# Summary of computed mean nearest-neighbour distance and in-plane Young's modulus for sheets that contain chlorine

Calculations with PET-MAD-S 1.6, carried out in UPET 0.3.1, gave the mean nearest-neighbour distance and in-plane Young's modulus of 7 sheets that contain chlorine shown in the table.

```
crystal     mean nearest-neighbour distance (Å)  in-plane Young's modulus (N/m)
ZnHgCl4                                    2.51                            11.1
CuCl                                       2.35                            16.4
SnCl2                                      2.87                            17.3
CdCl2                                      2.65                            27.4
Zr4BrN4Cl3                                 2.31                           134.0
Hf4BrN4Cl3                                 2.29                           138.8
Ti4BrN4Cl3                                 2.16                           141.9
```

Crystals with a larger mean nearest-neighbour distance generally had a lower in-plane Young's modulus, although the trend was not strict. Compared with ZnHgCl4, SnCl2 had a larger mean nearest-neighbour distance (2.87 Å against 2.51 Å) but a higher in-plane Young's modulus (17.3 N/m against 11.1 N/m), contrary to the trend.